## Results for crystals of space group Pmn2_1: volume per atom and density

This table gives calculated values, not measured ones: the volume per atom and density of 11 crystals of space group Pmn2_1, obtained with PBEsol in VASP. The calculations do not produce the mean atomic mass. It comes directly from the chemical formula. These results do not establish that every crystal listed can be synthesised. Some are known only as calculated structures.

```
crystal     volume per atom (Å³)  mean atomic mass (u)  density (g/cm³)
InAu2Sn                     21.3                 156.9            12.26
PdPtSiGe                    15.4                 100.6            10.85
ZrHfSiGe                    17.5                  92.6             8.78
Cu2AgSn                     15.3                  88.4             9.57
In2AsP                      26.8                  83.9             5.20
Ti2CoAuGe2                  14.7                  82.8             9.32
PdRuSiGe                    14.4                  77.1             8.89
Cu3PSe4                     20.0                  67.2             5.57
TiTaCo2Si2                  12.8                  67.1             8.72
MgBi2O6                     13.4                  59.8             7.42
Li3TaO4                     11.1                  33.2             4.96
```

Li3TaO4 marks the lower end of the density values with 4.96 g/cm³, and InAu2Sn the upper end with 12.26 g/cm³. Where the density is higher, the mean atomic mass is mostly higher too. The tendency does not hold between TiTaCo2Si2 and In2AsP: the density is 8.72 g/cm³ for TiTaCo2Si2 and 5.20 g/cm³ for In2AsP, but the mean atomic mass is 67.1 u for TiTaCo2Si2 and 83.9 u for In2AsP, so TiTaCo2Si2 has the lower mean atomic mass. Density equals the mean atomic mass over the volume per atom. For In2AsP the volume per atom is 26.8 Å³, for TiTaCo2Si2 it is 12.8 Å³, and this gap is large enough that In2AsP ends up less dense despite its heavier atoms. A further exception is Ti2CoAuGe2. Compared with ZrHfSiGe, it shows a higher density (9.32 g/cm³ versus 8.78 g/cm³) but a mean atomic mass that is lower (82.8 u versus 92.6 u). The heavier atoms of ZrHfSiGe would on their own raise the density, but the volume per atom of ZrHfSiGe, 17.5 Å³, exceeds that of Ti2CoAuGe2, 14.7 Å³, by enough to make ZrHfSiGe the less dense crystal.